The work function and density of states near the Fermi level of 11 films that contain niobium were computed with PBE. CP2K was used for all runs, and the table shows the results. All structures come from an earlier relaxation with PBEsol.

| crystal | crystal structure | film | work function (eV) | DOS within 0.2 eV of the Fermi level (states/eV per atom) |
|---|---|---|---|---|
| TaNb3(110) | Fm-3m | 9.3 Å | 4.737 | 1.238 |
| Nb2W(001) | Fmmm | 13.7 Å | 4.489 | 0.895 |
| Nb2CoCuSn2(11-20) | P3m1 | 6.5 Å | 4.516 | 0.778 |
| TaNbN2(11-20) | P-6m2 | 4.4 Å | 4.090 | 0.716 |
| Ta2Nb2C3(11-20) | R3m | 4.7 Å | 3.902 | 0.603 |
| TiNbSi4(010) | P2_1/m | 5.4 Å | 4.647 | 0.488 |
| ZrNbC2(11-20) | R-3m | 6.4 Å | 3.600 | 0.430 |
| TiNbCN(11-20) | R3m | 6.1 Å | 3.764 | 0.429 |
| HfNbCN(11-20) | R3m | 6.3 Å | 3.629 | 0.422 |
| Hf2Ti2NbN5(010) | Imm2 | 6.6 Å | 2.599 | 0.421 |
| TiNbC2(10-10) | R-3m | 3.6 Å | 3.671 | 0.378 |

TaNb3(110) has the largest work function in the table, 4.737 eV. Hf2Ti2NbN5(010) has the smallest, 2.599 eV. As a tendency, the density of states near the Fermi level is higher in crystals whose work function is larger. An exception to the trend: TiNbSi4(010) has a larger work function than Nb2W(001) (4.647 eV against 4.489 eV), but a lower density of states near the Fermi level (0.488 states/eV per atom against 0.895 states/eV per atom). Likewise, TiNbC2(10-10) and ZrNbC2(11-20) run against the tendency. For TiNbC2(10-10), the work function is 3.671 eV and the density of states near the Fermi level is 0.378 states/eV per atom. For ZrNbC2(11-20), the values are 3.600 eV and 0.430 states/eV per atom. So TiNbC2(10-10) has the larger work function but the lower density of states near the Fermi level. Of the crystals in the table, 4 contain nitrogen. They average 3.521 eV in work function. The remaining crystals average 4.223 eV.